### Calculated volume per atom and density for crystals that contain silver

Listed are 15 crystals that contain silver with their volume per atom and density, as calculated with EAM in LAMMPS 22 Jul 2025. The mean atomic mass is not a calculated result but follows from the formula.

```
crystal,volume per atom (Å³),mean atomic mass (u),density (g/cm³)
Al2Cu2Ag (R3m),15.0,57.8,6.39
Al3Cu4Ag3 (P3m1),15.1,65.9,7.26
AlAg (I4_1/amd),16.8,67.4,6.68
AlAg (R-3m),16.7,67.4,6.70
TiCo2Ag (P-6m2),14.4,68.4,7.90
Co3CuAg2 (P3m1),13.5,76.0,9.36
Cu5Ag3 (P2/m),14.3,80.2,9.33
CoCuAg2 (P4mm),14.5,84.6,9.65
Cu7Ag2Au3 (P-4m2),14.2,104.3,12.19
AgPd (P3m1),15.9,107.1,11.22
Cu2AgAu (I4/mmm),14.6,108.0,12.29
AgPtMo2 (Pmm2),16.7,123.7,12.32
Ag3Au (P4/mmm),16.9,130.1,12.77
Ag3Pt4 (I4/mmm),15.7,157.7,16.65
AgAu6 (C2/m),16.9,184.2,18.12
```

The density and the mean atomic mass largely follow each other: a higher density usually comes with a higher mean atomic mass. Against this tendency, Al3Cu4Ag3 has a higher density than AlAg (I4_1/amd) (7.26 g/cm³ against 6.68 g/cm³) and still a lower mean atomic mass (65.9 u against 67.4 u).

The larger volume per atom of AlAg (I4_1/amd), 16.8 Å³ against 15.1 Å³ for Al3Cu4Ag3, explains why it is less dense than Al3Cu4Ag3 although its atoms are heavier. The mean density is 6.76 g/cm³ for the 4 crystals that contain aluminium and 11.98 g/cm³ for the remainder. AgAu6 has the highest density in the table, 18.12 g/cm³. The lowest density, 6.39 g/cm³, belongs to Al2Cu2Ag.